**The minimum direct gap, surface energy and electron affinity of films that contain arsenic**

The table below lists the minimum direct gap, surface energy and electron affinity of 8 films that contain arsenic, all calculated at the PBEsol level with VASP.

```json
[
  {"crystal": "AlAs(110)", "crystal structure": "zinc blende", "film": "4.1 Å", "minimum direct gap (eV)": 2.065, "surface energy (J/m²)": 0.671, "electron affinity (eV)": 3.786},
  {"crystal": "GaIn4AsP4(010)", "crystal structure": "Cm", "film": "8.2 Å", "minimum direct gap (eV)": 1.182, "surface energy (J/m²)": 0.652, "electron affinity (eV)": 4.008},
  {"crystal": "Ga5As2P3(100)", "crystal structure": "C2", "film": "17.5 Å", "minimum direct gap (eV)": 1.156, "surface energy (J/m²)": 1.143, "electron affinity (eV)": 3.947},
  {"crystal": "Ga3SbAs2(11-20)", "crystal structure": "P3m1", "film": "8.2 Å", "minimum direct gap (eV)": 1.009, "surface energy (J/m²)": 0.573, "electron affinity (eV)": 4.029},
  {"crystal": "GaInAsP(010)", "crystal structure": "Pm", "film": "10.2 Å", "minimum direct gap (eV)": 0.929, "surface energy (J/m²)": 0.645, "electron affinity (eV)": 4.139},
  {"crystal": "In4AsP2N(11-20)", "crystal structure": "R3m", "film": "8.1 Å", "minimum direct gap (eV)": 0.765, "surface energy (J/m²)": 0.471, "electron affinity (eV)": 4.450},
  {"crystal": "Al6As5P(010)", "crystal structure": "Cm", "film": "6.0 Å", "minimum direct gap (eV)": 0.335, "surface energy (J/m²)": 0.875, "electron affinity (eV)": 5.161},
  {"crystal": "AsP(11-20)", "crystal structure": "R3m", "film": "9.1 Å", "minimum direct gap (eV)": 0.152, "surface energy (J/m²)": 0.621, "electron affinity (eV)": 4.821}
]
```

There is a general tendency for the electron affinity to be smaller in those crystals whose minimum direct gap is larger. The tendency does not hold for GaIn4AsP4(010) and Ga5As2P3(100). Although the minimum direct gap of GaIn4AsP4(010) is larger (1.182 eV as against 1.156 eV), its electron affinity of 4.008 eV is larger than the 3.947 eV of Ga5As2P3(100).